Here we collect calculated values of the formation energy, mean nearest-neighbour distance and effective hole mass for 9 crystals of four elements. Every value comes from PBE calculations run in VASP.

| crystal | structure | formation energy (eV/atom) | mean nearest-neighbour distance (Å) | hole mass (mₑ) |
|---|---|---|---|---|
| Al5SbAs3P3 | Cm | −0.363 | 2.43 | 0.40 |
| Cs4Sb3As2P | Cm | −0.414 | 3.03 | 0.53 |
| Al5InAsP5 | R3 | −0.532 | 2.40 | 0.39 |
| Na2MgSnSe4 | C2/m | −0.897 | 2.79 | 0.72 |
| YAlBN3 | P2_1 | −1.198 | 1.75 | 1.07 |
| CaZnSn2O6 | R3 | −1.878 | 2.09 | 2.29 |
| Ba4SnPbO8 | P2/m | −2.112 | 2.32 | 1.76 |
| TaV2PO10 | Pm | −2.230 | 1.69 | 4.42 |
| Mg2TiSiO6 | Cm | −2.731 | 1.85 | 3.67 |

The effective hole mass and the formation energy tend to move in opposite directions: a larger effective hole mass mostly goes with a lower formation energy. One case running against this is Al5SbAs3P3, whose effective hole mass (0.40 mₑ) exceeds that of Al5InAsP5 (0.39 mₑ) while its formation energy (−0.363 eV/atom) is higher than that of Al5InAsP5 (−0.532 eV/atom). The effective hole mass ranges from 0.39 mₑ for Al5InAsP5 up to 4.42 mₑ for TaV2PO10. Averaged over the 4 crystals that contain oxygen, the effective hole mass is 3.04 mₑ. For the remaining crystals it is 0.62 mₑ.